The following entries cover 8 crystals of four elements. Their band gap and effective electron mass are calculated values, obtained with PBE+D3(BJ) in CP2K 2026.2. Before these calculations, the structures were relaxed with LDA. The mean atomic mass requires no calculation beyond the formula itself.

\begin{tabular}{lrrrr}
\hline
crystal & structure & band gap (eV) & electron mass (mₑ) & mean atomic mass (u) \\
\hline
Sr2CuBrO2 & R-3m & 2.65 & 0.93 & 58.4 \\
Ba2CuBrO2 & R-3m & 2.34 & 0.88 & 75.0 \\
Al3GaSbAs3 & Cm & 0.92 & 0.28 & 62.1 \\
Zn2SiGeN4 & Pc & 2.93 & 0.28 & 35.9 \\
Al4Cd2Se3S5 & Cm & 1.87 & 0.26 & 52.1 \\
Zn4SiGe3N8 & P1 & 2.53 & 0.24 & 38.7 \\
NaAg2SbS4 & I-42m & 0.62 & 0.16 & 61.1 \\
AlIn3As3P & R3m & 0.43 & 0.04 & 78.4 \\
\hline
\end{tabular}

No crystal in the table exceeds the effective electron mass of Sr2CuBrO2, which is 0.93 mₑ, and none falls below that of AlIn3As3P, which is 0.04 mₑ. On the whole, the effective electron mass is larger where the band gap is larger. One exception is Zn4SiGe3N8: its band gap of 2.53 eV is larger than the 0.92 eV of Al3GaSbAs3, but its effective electron mass, 0.24 mₑ, is smaller than that of Al3GaSbAs3, 0.28 mₑ. Averaged over the 3 crystals that contain aluminium, the effective electron mass is 0.19 mₑ. The remaining crystals average 0.50 mₑ. Measured band gaps are usually larger than those obtained with PBE+D3(BJ).